This table holds calculated density and lattice parameter a for 10 crystals of space group R3m that contain nitrogen. The method was optB88-vdW, run in CP2K. The mean atomic mass was worked out from the formula. The calculations did not produce it.

```
crystal,density (g/cm³),a (Å),mean atomic mass (u)
AlB4N5,3.397,2.684,14.0
Al4Sb2PN,3.656,3.974,49.6
B2PN,3.103,2.924,16.7
Ga2PN,4.691,3.575,46.1
In2PN,5.364,3.891,68.7
Al2PN,2.690,3.486,24.7
MgGeN2,4.138,3.258,31.2
Al3In2As3N2,4.613,3.826,56.3
ZrTaCN,10.602,3.199,74.5
AlBN2,3.281,2.867,16.5
```

The lattice parameter a is largest for Al4Sb2PN and smallest for AlB4N5. The values are 3.974 Å and 2.684 Å. Where the mean atomic mass is higher, the lattice parameter a is mostly larger too. ZrTaCN and Al4Sb2PN break the tendency. With 74.5 u, the mean atomic mass of ZrTaCN is higher than the 49.6 u of Al4Sb2PN. Its lattice parameter a, 3.199 Å, is smaller than the 3.974 Å of Al4Sb2PN. Averaged over the 3 crystals that contain boron, the lattice parameter a is 2.825 Å. Averaged over the others, it is 3.601 Å.